**Films that contain zinc: electron affinity and ionisation energy from calculations**

The table below lists 6 films that contain zinc with their electron affinity and ionisation energy. All of these values come from PW91 calculations run in VASP. The crystal structures were relaxed beforehand with PBE, and these calculations start from those structures.

| crystal | crystal structure | film | electron affinity (eV) | ionisation energy (eV) |
|---|---|---|---|---|
| ZnAs(010) | Pbca | 3.7 Å | 3.7 | 4.79 |
| Mg2ZnSi3N6(010) | Cm | 9.2 Å | 3.4 | 4.83 |
| ZnO(110) | rock salt | 6.1 Å | 5.2 | 5.30 |
| ZnCdTe2(11-20) | P3m1 | 9.0 Å | 3.8 | 5.46 |
| ZnCdO2(11-20) | R3m | 6.9 Å | 4.9 | 5.80 |
| ZnSnO3(11-20) | R3c | 10.7 Å | 6.2 | 7.04 |

Of all the crystals here, ZnSnO3(11-20) has the highest ionisation energy, at 7.04 eV, and ZnAs(010) has the lowest, at 4.79 eV. In general, a larger electron affinity comes with a higher ionisation energy in this table, with some exceptions. Not every pair fits. For ZnAs(010) the electron affinity is 3.7 eV and for Mg2ZnSi3N6(010) it is 3.4 eV, so ZnAs(010) is ahead there. Its ionisation energy, however, is lower: 4.79 eV for ZnAs(010), 4.83 eV for Mg2ZnSi3N6(010). If we split the table, the 3 crystals that contain oxygen average 6.05 eV in ionisation energy, and the others average 5.03 eV.